Formation energy and band gap for crystals of three elements

Below are the formation energy and band gap of 9 crystals of three elements. These were computed, not measured. We used HSE06 as run in VASP 6.6.1. We did not calculate the mean atomic mass. We read it off the chemical formula.

| crystal | structure | formation energy (eV/atom) | band gap (eV) | mean atomic mass (u) |
|---|---|---|---|---|
| Ca2SnO4 | Pbam | -2.568 | 4.6 | 37.6 |
| LiVO3 | R-3 | -2.416 | 4.2 | 21.2 |
| VGaO4 | P2/c | -2.159 | 2.9 | 30.8 |
| Cs2Sn2O3 | R-3m | -1.420 | 1.7 | 78.7 |
| Ca4H7F | P-43m | -1.024 | 2.2 | 15.5 |
| SnSO | Imma | -0.919 | 1.9 | 55.6 |
| MgCd4Te5 | R3m | -0.675 | 1.7 | 111.2 |
| NbRuSb | half-Heusler | -0.669 | 1.0 | 105.2 |
| Pb2SeS | P-3m1 | -0.579 | 0.8 | 131.4 |

We saw a tendency in the table. Where the band gap was larger, the formation energy was mostly lower. An exception appeared with SnSO. Its band gap of 1.9 eV exceeded the 1.7 eV of Cs2Sn2O3. Its formation energy of -0.919 eV/atom was nonetheless higher than that of Cs2Sn2O3, which was -1.420 eV/atom.

Of all the crystals, Ca2SnO4 reached the largest band gap: 4.6 eV. Pb2SeS had the smallest band gap: 0.8 eV. The mean band gap was 3.1 eV for the 5 crystals that contain oxygen. It was 1.4 eV for all other crystals.